All values of band gap and effective electron mass in the table refer to 11 crystals that contain phosphorus and were computed with CP2K at the PBEsol level. The geometries were taken from earlier relaxations performed with r2SCAN.

\begin{tabular}{lrrr}
\hline
crystal & structure & band gap (eV) & electron mass (mₑ) \\
\hline
SiP12O20 & I23 & 3.2 & 0.95 \\
CsKPO3F & Pnma & 4.7 & 0.51 \\
InPO4 & I4\_1/amd & 3.0 & 0.35 \\
Al5As3P2 & R3m & 1.2 & 0.32 \\
B2PN & P-4m2 & 1.1 & 0.32 \\
Al3AsP2 & P-4m2 & 1.3 & 0.30 \\
Al5AsP3N & Imm2 & 1.2 & 0.27 \\
AlGa4InP6 & P3m1 & 0.9 & 0.17 \\
Ga5AsP3N & Imm2 & 0.4 & 0.06 \\
AlGa3As3P & Amm2 & 0.8 & 0.06 \\
Al2In3As3P2 & Cm & 0.8 & 0.06 \\
\hline
\end{tabular}

Across the table, the effective electron mass generally follows the band gap: where the band gap is larger, the effective electron mass is usually larger too. Not all pairs follow the trend. For Al3AsP2, the band gap is larger than for Al5As3P2 (1.3 eV against 1.2 eV), while the effective electron mass of Al3AsP2 (0.30 mₑ) is smaller than that of Al5As3P2 (0.32 mₑ). Averaged over the 3 crystals that contain oxygen, the band gap is 3.6 eV, compared with 1.0 eV for the others. The present calculations say nothing about whether all of these crystals can be made, and some have so far been described only on paper.